Calculated values of shear modulus, mean nearest-neighbour distance, elastic constant C12 and formation energy for crystals that contain aluminium

This table holds calculated values, not measured ones: the shear modulus, mean nearest-neighbour distance, elastic constant C12 and formation energy of 9 crystals that contain aluminium, obtained with SevenNet-0 in SevenNet 0.13.0.

```
crystal       structure  shear modulus (GPa)  mean nearest-neighbour distance (Å)  C12 (GPa)  formation energy (eV/atom)
Zr2AlC         P6_3/mmc                 45.4                                2.495         81                       -0.68
AlCuO2              R3m                 36.0                                1.835        101                       -1.68
Al4Cd              R-3m                 12.3                                2.852         64                        0.05
AlGa2InS6            R3                 18.7                                2.417         77                       -0.60
Al2Cu      antifluorite                 31.1                                2.498         85                       -0.20
TiAlCu     half-Heusler                 31.8                                2.516         84                       -0.19
TiAlCoCu           P4mm                 38.0                                2.518        157                       -0.45
ZrHf4Al3          P-6m2                 24.1                                3.041         95                       -0.25
Al2O3               R-3                119.0                                1.859        134                       -2.99
```

Crystals with a higher elastic constant C12 mostly have a higher shear modulus as well. The tendency does not hold for ZrHf4Al3 and Zr2AlC. The elastic constant C12 of ZrHf4Al3 is 95 GPa and that of Zr2AlC is 81 GPa, but the shear modulus of ZrHf4Al3, 24.1 GPa, is lower than the 45.4 GPa of Zr2AlC.